Listed below are 8 point defects in crystals that contain strontium together with their gap between filled and empty levels, change in volume per atom, maximum atomic spin moment and distance to the site's neighbours, as obtained from calculations with r2SCAN in VASP.

| crystal | crystal structure | defect | gap between filled and empty levels (eV) | change in volume (%) | max. spin moment of an atom (μB) | mean distance to neighbours (Å) |
|---|---|---|---|---|---|---|
| SrRuP2O8 | C2/m | 12.5% N | 0.529 | 0.9 | 0.7 | 1.667 |
| Sr2SiCN4 | C2/m | Ga-doped, cell of 32 atoms | 0.314 | 1.0 | 0.3 | 1.729 |
| SrSi6N8 | Imm2 | 12.5% C | 1.003 | 1.9 | 0.4 | 1.785 |
| SrWO4 | I4_1/a | 12.5% N | 1.110 | 1.5 | 0.5 | 1.859 |
| SrTiO3 | cubic perovskite | Cu-doped, cell of 35 atoms | 0.000 | −0.2 | 1.0 | 1.977 |
| Sr2ZrTiO6 | I4/m | N-doped, cell of 30 atoms | 0.000 | 0.7 | 0.5 | 2.074 |
| SrMg2N2 | P4mm | 8.33% Cu | 0.269 | −0.7 | 0.3 | 2.253 |
| Sr3AlO4F | I4/mcm | K-doped, cell of 36 atoms | 0.000 | 1.6 | 0.1 | 2.960 |

Of all crystals listed, K-doped Sr3AlO4F shows the largest distance to the site's neighbours (2.960 Å). At the other end of the range stands SrRuP2O8 with 12.5% N, with 1.667 Å. In general, the gap between filled and empty levels is smaller where the distance to the site's neighbours is larger. The trend does not hold for all pairs. The distance to the site's neighbours of SrWO4 with 12.5% N is larger than that of SrRuP2O8 with 12.5% N (1.859 Å against 1.667 Å), but its gap between filled and empty levels is larger (1.110 eV against 0.529 eV).